Films with (110) faces that contain nitrogen compared by electron affinity, band gap and ionisation energy

The following table brings together 13 films with (110) faces that contain nitrogen, with electron affinity, band gap and ionisation energy for each, as calculated with PBEsol in the program Quantum ESPRESSO.

\begin{tabular}{lrrrrr}
\hline
crystal & crystal structure & film & electron affinity (eV) & band gap (eV) & ionisation energy (eV) \\
\hline
Sc2Al5N7(110) & – & 11 Å, Sc at the surface & 1.87 & 1.61 & 3.5 \\
Y2ScInN4(110) & P4mm & 4.7 Å & 2.53 & 0.87 & 3.4 \\
Y2Sc3N5(110) & I4/mmm & 4.7 Å & 2.66 & 0.38 & 3.0 \\
Sc4GaN5(110) & C2/m & 11.9 Å & 2.87 & 0.70 & 3.6 \\
Sc3Ga2N5(110) & I4/mmm & 8.8 Å & 3.21 & 0.74 & 3.9 \\
LiZnN(110) & half-Heusler & 5.2 Å & 3.34 & 0.72 & 4.1 \\
GaAlN2(110) & P4/mmm & 12.4 Å & 3.52 & 0.88 & 4.4 \\
TaNO(110) & P2\_1/c & 10.5 Å & 3.65 & 1.73 & 5.4 \\
Sc2GaInN4(110) & P4/mmm & 9.0 Å & 3.81 & 0.26 & 4.1 \\
Al2GaN3(110) & – & 9 Å, Ga at the surface & 4.21 & 0.38 & 4.6 \\
GaN(110) & – & 11 Å, Ga at the surface & 4.26 & 1.56 & 5.8 \\
InN(110) & zinc blende & 5.3 Å & 4.60 & 0.62 & 5.2 \\
GaIn2N3(110) & – & 11 Å, Ga at the surface & 5.18 & 0.40 & 5.6 \\
\hline
\end{tabular}

The electron affinity spans a range from 1.87 eV for Sc2Al5N7(110) up to 5.18 eV for GaIn2N3(110). In most cases, the crystals with the larger electron affinity are also the ones with the higher ionisation energy. The comparison between Y2Sc3N5(110) and Sc2Al5N7(110) breaks the pattern. The electron affinity is 2.66 eV for Y2Sc3N5(110) and 1.87 eV for Sc2Al5N7(110), but the ionisation energy of Y2Sc3N5(110), 3.0 eV, is lower than the 3.5 eV found for Sc2Al5N7(110). Another counterexample comes from Al2GaN3(110) and TaNO(110). Although Al2GaN3(110) has a larger electron affinity (4.21 eV versus 3.65 eV), its ionisation energy is lower than that of TaNO(110), at 4.6 eV against 5.4 eV. A mean electron affinity of 2.83 eV for the 6 crystals that contain scandium stands against 4.11 eV for all the others.